Maximum atomic spin moment and maximum shift of a host atom calculated for point defects in crystals that contain copper

For 10 point defects in crystals that contain copper, the maximum atomic spin moment and maximum shift of a host atom were calculated with PBEsol using the unnamed plane-wave code, and the results are collected in the table.

| crystal | crystal structure | defect | max. spin moment of an atom (μB) | max. shift of a host atom (Å) |
|---|---|---|---|---|
| FeCu2SnSe4 | I-42m | C interstitial, cell of 33 atoms | 2.93 | 0.981 |
| In2CuO4 | spinel | Li interstitial, cell of 29 atoms | 0.53 | 0.554 |
| BaCuF4 | Cmc2_1 | F vacancy (site 1 of 4), cell of 23 atoms | 0.59 | 0.433 |
| ScInCu2O4 | P-3m1 | In vacancy, −1% biaxial strain in the (0001) plane, cell of 31 atoms | 0.22 | 0.293 |
| AlInCu2O4 | C2/m | In vacancy, −0.5% biaxial strain in the (001) plane, cell of 31 atoms | 0.24 | 0.243 |
| Sr3Fe2CuO6 | P4/mmm | O interstitial, cell of 49 atoms | 3.04 | 0.191 |
| GaInCu2O4 | Pmma | Cu vacancy (site 2 of 2), cell of 31 atoms | 0.14 | 0.083 |
| Al4CoCu2Ir | Cmm2 | Co-on-Al antisite (site 2 of 3), cell of 32 atoms | 1.80 | 0.064 |
| FeCuSe2 | P-42m | Cu-on-Fe antisite, cell of 32 atoms | 2.78 | 0.047 |
| NiCu | P4/mmm | Ni-on-Cu antisite, cell of 32 atoms | 0.42 | 0.018 |

The maximum atomic spin moment ranged from 0.14 μB for the Cu vacancy in GaInCu2O4 to 3.04 μB for the O interstitial in Sr3Fe2CuO6, so these two crystals had the smallest and the largest maximum atomic spin moment in the set. No clear connection between the maximum atomic spin moment and the maximum shift of a host atom was found in this set. The 3 crystals that contain iron had a mean maximum atomic spin moment of 2.92 μB, against 0.56 μB for the remaining crystals.